## A table of density and volume per atom for crystals of two elements

Here we look at 9 crystals of two elements. Their density and volume per atom were calculated with PBEsol+D3(BJ), using VASP, and are given in the table. The mean atomic mass in the table is not a calculated result, since it follows directly from the formula.

| crystal | density (g/cm³) | volume per atom (Å³) | mean atomic mass (u) |
|---|---|---|---|
| LiF (CsCl type) | 2.82 | 7.64 | 12.97 |
| MnO2 (P-3m1) | 4.70 | 10.23 | 28.98 |
| HfO2 (P4_2/nmc) | 10.99 | 10.60 | 70.16 |
| TiPd (CsCl type) | 8.66 | 14.79 | 77.14 |
| WSi2 (P6_222) | 10.26 | 12.95 | 80.00 |
| TaS2 (CdI2 type) | 7.80 | 17.39 | 81.69 |
| KI (CsCl type) | 3.90 | 35.31 | 83.00 |
| CuI (P4/nmm) | 6.81 | 23.21 | 95.22 |
| CdTe (zinc blende) | 6.09 | 32.70 | 120.00 |

The volume per atom ranges from 7.64 Å³ for LiF up to 35.31 Å³ for KI. When we compare the volume per atom with the mean atomic mass, we see that a larger volume per atom usually comes with a higher mean atomic mass. TiPd and WSi2 depart from this pattern. The volume per atom is larger for TiPd (14.79 Å³) than for WSi2 (12.95 Å³), yet the mean atomic mass of TiPd, at 77.14 u, is lower than the 80.00 u found for WSi2.